# Density and volume per atom of crystals that contain gallium

The table below lists the density and volume per atom of 11 crystals that contain gallium, calculated with PBE in VASP 6.6.1. The mean atomic mass is given by the formula alone, so it is not a calculated result.

| crystal | density (g/cm³) | mean atomic mass (u) | volume per atom (Å³) |
|---|---|---|---|
| Ga2As5 (Cmmm) | 5.649 | 73.44 | 21.6 |
| Ga5N2 (P6/mmm) | 4.670 | 53.80 | 19.1 |
| Ga2SnSe (P-3m1) | 5.989 | 84.28 | 23.4 |
| Sc2GaN3 (P6mm) | 4.323 | 33.61 | 12.9 |
| Ga2BAs3 (Cc) | 5.200 | 62.50 | 20.0 |
| Ga2GeO (P4/mmm) | 6.008 | 57.02 | 15.8 |
| Ga2O (Amm2) | 4.853 | 51.81 | 17.7 |
| GaIn2As3 (Cmmm) | 6.123 | 87.35 | 23.7 |
| Ga2Te2S (P-3m1) | 5.362 | 85.34 | 26.4 |
| Ga2GeSe3 (I4mm) | 4.822 | 74.83 | 25.8 |
| Al3GaIr (P3m1) | 6.823 | 68.58 | 16.7 |

Looking down the columns, the crystals with the larger volume per atom usually also have the higher mean atomic mass. Ga5N2 and Al3GaIr go against this. The volume per atom of Ga5N2 is larger (19.1 Å³ against 16.7 Å³), but its mean atomic mass is lower than that of Al3GaIr (53.80 u against 68.58 u).